**Maximum atomic spin moment and maximum gap near the Fermi level of point defects in crystals that contain silicon**

The maximum atomic spin moment and maximum gap near the Fermi level shown here were obtained from r2SCAN calculations in VASP 6.6.1 for 12 point defects in crystals that contain silicon.

\begin{tabular}{lrrrr}
\hline
crystal & crystal structure & defect & max. spin moment of an atom (μB) & max. gap near the Fermi level (eV) \\
\hline
Al2SiGeO7 & Cm & Fe-doped, cell of 44 atoms & 3.2 & 0.95 \\
LuScSi2O7 & C2 & F-doped, cell of 33 atoms & 0.5 & 4.95 \\
Y2Si2O7 & C2/m & 25\% Ga & 0.5 & 4.93 \\
SiGeSnN4 & P2\_1/m & 25\% B & 0.4 & 1.85 \\
SiGe4SnN8 & C2/m & 6.25\% C & 0.3 & 0.76 \\
SiGe5N8 & I-4 & N vacancy (next to 2 Ge and 1 Si), cell of 27 atoms & 0.3 & 0.90 \\
SrSiO3 & C2/c & Ga-doped, cell of 30 atoms & 0.2 & 4.89 \\
Cu2HgSiTe4 & I-42m & Bi-doped, cell of 40 atoms & 0.2 & 0.36 \\
MgSiO3 & Cmcm & 8.33\% Bi & 0.2 & 2.85 \\
Si2GeO6 & C2 & Al-doped, cell of 36 atoms & 0.2 & 5.17 \\
SiC & Cm & Sb-doped, cell of 32 atoms & 0.2 & 1.09 \\
Al2SiO5 & P-1 & Mg-doped, cell of 32 atoms & 0.1 & 6.46 \\
\hline
\end{tabular}

I looked for a link between maximum atomic spin moment and maximum gap near the Fermi level but found none that was clear in these data. Mg-doped Al2SiO5 came out with the largest maximum gap near the Fermi level, 6.46 eV, and Bi-doped Cu2HgSiTe4 with the smallest maximum gap near the Fermi level, 0.36 eV.